# The band gap, volume per atom and density of crystals that contain oxygen

For 8 crystals that contain oxygen, the band gap, volume per atom and density were calculated with PBE0 using VASP, and the results are gathered in the following table. It should be kept in mind that the mean atomic mass is determined by the formula and is not an outcome of the calculations.

```
crystal         structure  band gap (eV)  volume per atom (Å³)  density (g/cm³)  mean atomic mass (u)
SiO2             P4_12_12           8.29                  14.3              2.3                    20
SiO2               P6_422           8.28                  13.7              2.4                    20
MgO           zinc blende           5.97                  11.8              2.8                    20
SiO2             P4_2/nmc           7.93                  10.9              3.1                    20
SnO             rock salt           1.75                  16.3              6.8                    67
KTaO3    cubic perovskite           4.23                  12.7              7.0                    54
SrO              P6_3/mmc           4.69                  20.3              4.2                    52
SrO             rock salt           5.49                  17.2              5.0                    52
```

In most cases, a crystal whose density is higher than that of another has the smaller band gap of the two, though some pairs depart from this pattern. SiO2 (P4_2/nmc) runs against this tendency: its density of 3.1 g/cm³ is higher than that of MgO (2.8 g/cm³), yet its band gap, 7.93 eV, is larger than the 5.97 eV found for MgO. Taken as a group, the 3 crystals that contain silicon show a mean density of 2.6 g/cm³, compared with 5.2 g/cm³ for the others.